Each row of the table is one of 7 crystals that contain fluorine, and the columns give the formation energy and band gap. These numbers were not measured but calculated, with PBEsol in Quantum ESPRESSO.

| crystal | formation energy (eV/atom) | band gap (eV) |
|---|---|---|
| Ba3CdF8 (Pm) | -3.452 | 4.71 |
| NbGaF6 (R-3) | -2.762 | 3.21 |
| BaAgTeF (P4/nmm) | -1.970 | 1.54 |
| Mn3NiF8 (P2/m) | -2.123 | 0.67 |
| Li2F (CdI2 type) | -1.876 | 0.00 |
| InCoF4 (P-43m) | -1.671 | 0.00 |
| LiVMnF6 (P4_2nm) | -2.686 | 0.00 |

The crystal with the highest formation energy is InCoF4 (-1.671 eV/atom), and the one with the lowest formation energy is Ba3CdF8 (-3.452 eV/atom). As a rule, crystals with a larger band gap have a lower formation energy, though the rule does not hold in every case. BaAgTeF does not follow this pattern. Its band gap of 1.54 eV is larger than the 0.00 eV of LiVMnF6, yet its formation energy, -1.970 eV/atom, is higher than that of LiVMnF6 (-2.686 eV/atom).